## Comparing minimum direct gap and electron affinity across films with (110) faces

The table lists the minimum direct gap and electron affinity of 11 films with (110) faces. We calculate all values with PBE0@PBE in GPAW. We first relax all structures with PBE and then carry out the calculations on them.

| crystal | crystal structure | film | minimum direct gap (eV) | electron affinity (eV) |
|---|---|---|---|---|
| CdTe(110) | zinc blende | 14.0 Å | 2.47 | 3.64 |
| InAlN2(110) | I-42d | 6.7 Å | 3.01 | 3.80 |
| GaP(110) | zinc blende | 11.7 Å | 3.16 | 3.58 |
| GaN(110) | zinc blende | 11.3 Å | 3.29 | 3.71 |
| C(110) | diamond | 16.4 Å, H-capped | 3.34 | 0.53 |
| MgO(110) | rock salt | 15.0 Å | 4.40 | 1.99 |
| Mg2SO(110) | P4/mmm | 19.4 Å | 5.10 | 1.87 |
| BN(110) | zinc blende | 12.8 Å | 5.28 | 3.30 |
| NbBO4(110) | I4_1/amd | 8.9 Å | 5.37 | 4.12 |
| Rb2BrCl(110) | P4/mmm | 14.5 Å | 5.79 | 0.92 |
| SiO2(110) | I-4 | 6.3 Å | 6.10 | 3.85 |

At 4.12 eV, the electron affinity of NbBO4(110) is the largest electron affinity in the table. The smallest electron affinity belongs to C(110), with 0.53 eV. We find no clear connection between the minimum direct gap and the electron affinity of these crystals. With a minimum direct gap of 3.29 eV for GaN(110) and 3.34 eV for C(110), the two crystals are almost equal in this respect, yet the electron affinity is 3.71 eV for GaN(110) and 0.53 eV for C(110).